# Crystals that contain hafnium and their densities of states at the Fermi level

Calculations with PBEsol, run in Quantum ESPRESSO 7.5, provide the densities of states at the Fermi level of the 6 crystals that contain hafnium listed below. The atomic positions and cell shapes had been optimized beforehand with PBE. The mean atomic mass is obtained from the formula, not from the computational results.

| crystal | DOS at the Fermi level (states/eV per atom) | mean atomic mass (u) |
|---|---|---|
| HfSiN2 (P-6m2) | 0.111 | 58.6 |
| Zr2Hf3N5 (C2/m) | 0.312 | 78.8 |
| Zr3HfN4 (P4/mmm) | 0.312 | 63.5 |
| HfTiN2 (P-6m2) | 0.299 | 63.6 |
| Zr2HfCN2 (I4/mmm) | 0.267 | 66.8 |
| HfTi2CN2 (I4/mmm) | 0.385 | 52.4 |

Of all the entries, HfTi2CN2 shows the highest density of states at the Fermi level (0.385 states/eV per atom) and HfSiN2 the lowest (0.111 states/eV per atom). No clear relation between the mean atomic mass and the density of states at the Fermi level appears in this table.